In this table, 14 crystals that contain aluminium appear with their maximum zone-centre phonon frequency without LO shift, formation energy, density of states near the Fermi level and volume per atom. None of the numbers were measured. All were calculated with PBEsol in VASP.

```
crystal    structure  max. phonon at Γ, no LO shift (cm⁻¹)  formation energy (eV/atom)  DOS within 0.2 eV of the Fermi level (states/eV per atom)  volume per atom (Å³)
Al3Ni5          Cmmm                                404.57                       -0.58                                                       0.47                 11.31
Al3Co2Ir      P4/mmm                                421.34                       -0.73                                                       0.40                 12.02
AlBAsN          Pmm2                                871.60                       -0.30                                                       0.20                 12.12
Al4PN3          Amm2                                662.29                       -0.98                                                       0.07                 12.63
Al3CuRu         I4mm                                430.65                       -0.42                                                       0.28                 13.51
Al2GaAsN2       P3m1                                621.96                       -0.67                                                       0.18                 13.75
TiAlPtRu        P4mm                                390.37                       -0.88                                                       0.52                 14.24
Ti2Al3Co        P4mm                                380.77                       -0.33                                                       0.81                 14.41
AlGa3SbN3       P3m1                                711.44                       -0.37                                                       0.15                 14.77
Al2Cu       I4_1/amd                                324.04                       -0.10                                                       0.33                 14.78
ZnAl6Hg       P4/mmm                                285.46                        0.07                                                       0.37                 16.83
TaAl           P-3m1                                342.24                       -0.01                                                       0.60                 16.94
AlCu2Se2      I4/mmm                                206.56                       -0.06                                                       0.38                 17.21
BaAlGe        I4_1md                                295.33                       -0.44                                                       0.66                 27.05
```

Of all entries, AlBAsN has the highest maximum zone-centre phonon frequency without LO shift (871.60 cm⁻¹) and AlCu2Se2 the lowest (206.56 cm⁻¹). Crystals with a larger volume per atom mostly have a lower maximum zone-centre phonon frequency without LO shift, though not every pair follows this. Not every pair follows this. AlGa3SbN3 has a larger volume per atom than Al3Ni5, 14.77 Å³ against 11.31 Å³, yet its maximum zone-centre phonon frequency without LO shift is higher: 711.44 cm⁻¹ against 404.57 cm⁻¹. The 4 crystals that contain nitrogen have a mean maximum zone-centre phonon frequency without LO shift of 716.82 cm⁻¹. For the others, the mean is 348.13 cm⁻¹.